Crystals of space group P3m1 that contain iodine compared by elastic constant C13, mean nearest-neighbour distance and elastic constant C33

The table lists the elastic constant C13, mean nearest-neighbour distance and elastic constant C33 of 12 crystals of space group P3m1 that contain iodine, all calculated with PET-OMat-S+D3(BJ) in UPET.

| crystal | C13 (GPa) | mean nearest-neighbour distance (Å) | C33 (GPa) |
|---|---|---|---|
| Be2SbI | 3.23 | 2.4088 | 33.76 |
| LuCuBiI | 28.59 | 2.7004 | 34.74 |
| LuCuAsI | 30.36 | 2.4914 | 57.54 |
| Ca2BiI | 16.97 | 3.1125 | 47.45 |
| Cd2AsI | 9.53 | 2.6851 | 37.32 |
| LuCuSbI | 27.37 | 2.6366 | 46.96 |
| HgPbI4 | 8.75 | 3.1374 | 20.21 |
| Be2PI | 7.92 | 2.1775 | 46.83 |
| Be2BiI | 0.33 | 2.4694 | 33.91 |
| Ca2PI | 21.44 | 2.8906 | 71.65 |
| LuCuIN | 43.95 | 2.1646 | 116.65 |
| ZrPI | 11.94 | 2.6945 | 34.26 |

Of all entries, LuCuIN shows the highest elastic constant C33 (116.65 GPa), while HgPbI4 shows the lowest elastic constant C33 (20.21 GPa). Crystals with a higher elastic constant C13 mostly have a higher elastic constant C33 as well. LuCuBiI and Ca2BiI break the tendency. The elastic constant C13 is higher for LuCuBiI (28.59 GPa, against 16.97 GPa), while the elastic constant C33 is lower for LuCuBiI (34.74 GPa, against 47.45 GPa). Likewise, ZrPI has a higher elastic constant C13 than Be2PI (11.94 GPa against 7.92 GPa), and still its elastic constant C33 of 34.26 GPa is lower than the 46.83 GPa we compute for Be2PI. In the series LuCuAsI 57.54 GPa, LuCuSbI 46.96 GPa, LuCuBiI 34.74 GPa, one element moves down a group, and the elastic constant C33 falls at each step.